# Point defects in crystals that contain tellurium: density of states near the Fermi level and distance to the site's neighbours

For 12 point defects in crystals that contain tellurium, the density of states near the Fermi level and distance to the site's neighbours were computed at the PBEsol level with VASP. The table gives the results.

```
crystal      crystal structure                      defect  DOS within 0.4 eV of the Fermi level (states/eV per atom)  mean distance to neighbours (Å)
PtTeSe                    P3m1   P-doped, cell of 27 atoms                                                        0.3                            2.403
PtTe2                CdI2 type   P-doped, cell of 27 atoms                                                        0.4                            2.452
WMoTe4                       –             4.17% As, sheet                                                        0.3                            2.542
Mo4Te5S3                     –               20% As, sheet                                                        0.4                            2.548
Li2GaPTe                P4/mmm  Se-doped, cell of 25 atoms                                                        0.2                            2.619
ZrPt2Te3Se3                  –             16.7% Sb, sheet                                                        0.2                            2.766
InAuTe2                   P3m1  Zr-doped, cell of 36 atoms                                                        0.3                            2.786
BiSbTe3                   C2/m                     8.33% P                                                        0.3                            2.838
PdTe                 NiAs type  Au-doped, cell of 32 atoms                                                        0.5                            2.847
ZrTeSe                       –              8.33% Y, sheet                                                        0.2                            2.909
Te                      P4/mmm                    6.25% Se                                                        0.5                            3.090
GaIn2Te2Se                P3m1                    12.5% Pb                                                        0.4                            3.126
```

In these data, the density of states near the Fermi level does not follow the distance to the site's neighbours in any clear way. BiSbTe3 with 8.33% P and Au-doped PdTe nearly match in distance to the site's neighbours (2.838 Å and 2.847 Å). In density of states near the Fermi level they are clearly apart, with 0.3 states/eV per atom for BiSbTe3 with 8.33% P and 0.5 states/eV per atom for Au-doped PdTe.